Crystals that contain manganese: computed maximum atomic spin moments

Below are the maximum atomic spin moments of 14 crystals that contain manganese. These were computed, not measured. We used AM05 as run in VASP. Before these calculations, the structures were relaxed with PBE. The mean atomic mass in the table followed directly from each formula.

| crystal | structure | max. spin moment of an atom (μB) | mean atomic mass (u) |
|---|---|---|---|
| MnSn3Te4 | Pm-3m | 4.28 | 115.2 |
| Mn3CuAu2Sn2 | Amm2 | 3.33 | 107.5 |
| MnFe2Pd9 | P4/mmm | 3.88 | 93.7 |
| Mn3Cu2AuSn2 | Pm | 3.13 | 90.8 |
| Mn2Ni6Pd3Pt | Pmm2 | 3.67 | 81.4 |
| Mn5Sn3 | P6_3/mcm | 3.36 | 78.9 |
| Mn5Ge3 | P6_3/mcm | 3.07 | 61.6 |
| Mn5Ga3 | P6_3/mcm | 3.12 | 60.5 |
| MnFe4Ni11 | Cm | 3.08 | 57.7 |
| Mn3GaC | Pm-3m | 1.42 | 49.3 |
| Ba2TiMnO6 | P4/mmm | 2.70 | 47.3 |
| Mn5Si3 | P6_3/mcm | 2.71 | 44.9 |
| Mn2CdSnO6 | R3 | 3.96 | 43.7 |
| Mn2FeSnO6 | R3 | 4.36 | 38.0 |

The maximum atomic spin moment ranged from 1.42 μB for Mn3GaC to 4.36 μB for Mn2FeSnO6. We looked for a link between mean atomic mass and maximum atomic spin moment. The table showed none that was clear.

The series Mn5Si3 2.71 μB, Mn5Ge3 3.07 μB, Mn5Sn3 3.36 μB replaced one element by the next in its group. Each step raised the maximum atomic spin moment. The mean maximum atomic spin moment was 3.74 μB for the 6 crystals that contain tin. It was 2.96 μB for all other crystals.

A calculation of this kind says nothing on whether a crystal can be made. Some of these are known only on paper.